# Calculated values of minimum optical phonon frequency and minimum direct gap for crystals that contain magnesium

Calculations with PBE, performed in VASP 6.6.1, yield the minimum optical phonon frequency and minimum direct gap of the 9 crystals that contain magnesium listed below. The mean atomic mass is determined by the formula alone and requires no calculation.

```
crystal    structure  min. optical phonon at Γ (cm⁻¹)  mean atomic mass (u)  minimum direct gap (eV)
MgZn2SnO4      P-42m                              104                 42.22                     0.98
MgPdO2          Pmna                               95                 40.68                     1.18
Mg3TeSeS        P3m1                               40                 51.92                     1.45
Mg2CdSe3       P-3m1                               60                 66.32                     1.51
Mg4TeSe2S       P3m1                               36                 51.85                     1.58
MgScSe2I       I-4m2                               18                 70.82                     1.81
Mg2BeAsP        P3m1                              113                 32.70                     2.13
Mg2ZnS3         P3m1                               66                 35.03                     2.53
MgTiO3          P4mm                              100                 24.03                     3.17
```

A higher minimum optical phonon frequency goes, as a rule, with a lower mean atomic mass. An exception is MgZn2SnO4 compared with Mg2ZnS3. Although MgZn2SnO4 has the higher minimum optical phonon frequency, 104 cm⁻¹ against 66 cm⁻¹, its mean atomic mass of 42.22 u is higher than the 35.03 u of Mg2ZnS3. The highest minimum optical phonon frequency in the table belongs to Mg2BeAsP, with 113 cm⁻¹, and the lowest to MgScSe2I, with 18 cm⁻¹.